**Overview of the mean nearest-neighbour distance and surface energy of films that contain indium**

I computed the mean nearest-neighbour distance and surface energy of 7 films that contain indium at the SevenNet-l3i5 level with SevenNet, and the table below summarizes the values.

| crystal | crystal structure | film | mean nearest-neighbour distance (Å) | surface energy (J/m²) |
|---|---|---|---|---|
| GaInSb2(11-20) | P3m1 | 6.7 Å | 2.70 | 0.30 |
| InAs(110) | zinc blende | 19.6 Å | 2.67 | 0.42 |
| In2CO(11-20) | R3m | 9.2 Å | 2.15 | 0.99 |
| InAg2BS4(100) | I-4 | 8.3 Å | 2.14 | 0.47 |
| LiInO2(110) | I4_1/amd | 7.7 Å | 2.06 | 1.35 |
| AlIn2N3(100) | Cmc2_1 | 15.3 Å | 1.99 | 1.31 |
| ScInCu2O4(11-20) | P-3m1 | 6.5 Å | 1.89 | 0.79 |

The surface energy and the mean nearest-neighbour distance mostly move in opposite directions in this table: a higher surface energy usually goes with a smaller mean nearest-neighbour distance. This does not hold for LiInO2(110) and ScInCu2O4(11-20). Although the surface energy of LiInO2(110) is higher (1.35 J/m² compared with 0.79 J/m²), its mean nearest-neighbour distance of 2.06 Å is larger than the 1.89 Å of ScInCu2O4(11-20). The mean surface energy is 1.04 J/m² among the 3 crystals that contain oxygen and 0.62 J/m² among the others. LiInO2(110) has the highest surface energy in the table, at 1.35 J/m², while the lowest surface energy, 0.30 J/m², belongs to GaInSb2(11-20).